### Density of states near the Fermi level and defect formation energy in a set of point defects in crystals that contain titanium

This table reports calculated density of states near the Fermi level and defect formation energy for 10 point defects in crystals that contain titanium. The calculations were made with PBE in the unnamed code.

| crystal | crystal structure | defect | DOS within 0.4 eV of the Fermi level (states/eV per atom) | defect formation energy (eV) |
|---|---|---|---|---|
| TiSi2 | Fddd | Si vacancy, −3% biaxial strain in the (010) plane, cell of 35 atoms | 0.4 | 2.341 |
| Ti4NiPt3Si8 | Pm | Ti vacancy (next to 2 Pt and 6 Si), cell of 31 atoms | 0.6 | 1.917 |
| ZrHfTi2W8 | P3m1 | Zr-on-Ti antisite (next to 1 Hf, 3 Ti and 12 W), cell of 36 atoms | 0.6 | -0.509 |
| TiSe | Pnma | Se interstitial, cell of 33 atoms | 0.7 | 6.036 |
| HfTi5W2C8 | C2/m | Ti vacancy (site 3 of 3), cell of 31 atoms | 0.3 | 7.859 |
| Ti3MoSi8 | Imm2 | Si vacancy (next to 2 Mo, 4 Si and 2 Ti), cell of 35 atoms | 0.4 | 0.252 |
| TiAl4W | Amm2 | W-on-Ti antisite, cell of 36 atoms | 0.6 | 1.527 |
| HfTi3CN3 | R3m | N vacancy (site 3 of 3), cell of 31 atoms | 0.4 | 2.491 |
| Hf3TiC2N2 | P4mm | C vacancy (next to 5 Hf and 1 Ti), cell of 31 atoms | 0.3 | 1.784 |
| Ti5SnN6 | C2/m | N vacancy (next to 2 Sn and 4 Ti), cell of 23 atoms | 0.5 | 1.044 |

The defect formation energy is highest for the Ti vacancy in HfTi5W2C8 and lowest for the Zr-on-Ti antisite in ZrHfTi2W8, with values of 7.859 eV and -0.509 eV. In this table, the defect formation energy and the density of states near the Fermi level show no clear relation to each other. Of the crystals in the table, 3 contain carbon. Their mean defect formation energy is 4.045 eV, compared with 1.801 eV for the remaining ones. All defects considered here are neutral. Their energies are given for atoms exchanged with the pure elements.